Calculations with PW91 in VASP 6.6.1 provide the density of states near the Fermi level and work function of 9 films with (110) faces, which are set out in the table below. The geometries were not relaxed anew here, but taken from an earlier relaxation with PBEsol.

| crystal | crystal structure | film | DOS within 0.2 eV of the Fermi level (states/eV per atom) | work function (eV) |
|---|---|---|---|---|
| TiCuRu2(110) | P4/mmm | 6.5 Å | 1.1 | 4.77 |
| GaFe3(110) | Fm-3m | 8.0 Å | 0.9 | 4.72 |
| RuO2(110) | I4_1/amd | 6.7 Å | 0.9 | 4.78 |
| Nb2GaRh(110) | Pmmm | 11.6 Å | 0.7 | 4.69 |
| CoSi2(110) | fluorite | 3.8 Å | 0.6 | 4.81 |
| Li2InPd(110) | F-43m | 6.7 Å | 0.5 | 3.76 |
| ZrHfN2(110) | P4/mmm | 9.0 Å | 0.4 | 2.14 |
| BaGe2(110) | I4_1/amd | 10.0 Å | 0.4 | 3.22 |
| ZrHfC2(110) | P4/mmm | 9.3 Å | 0.1 | 4.05 |

The work function and the density of states near the Fermi level broadly move together in this set, so that crystals with a larger work function mostly show a higher density of states near the Fermi level as well. CoSi2(110) runs against this tendency: its work function of 4.81 eV is larger than that of GaFe3(110) (4.72 eV), yet its density of states near the Fermi level, 0.6 states/eV per atom, is lower than the 0.9 states/eV per atom found for GaFe3(110). TiCuRu2(110) and Nb2GaRh(110) have nearly the same work function, 4.77 eV and 4.69 eV, yet their values of density of states near the Fermi level differ clearly, at 1.1 states/eV per atom and 0.7 states/eV per atom.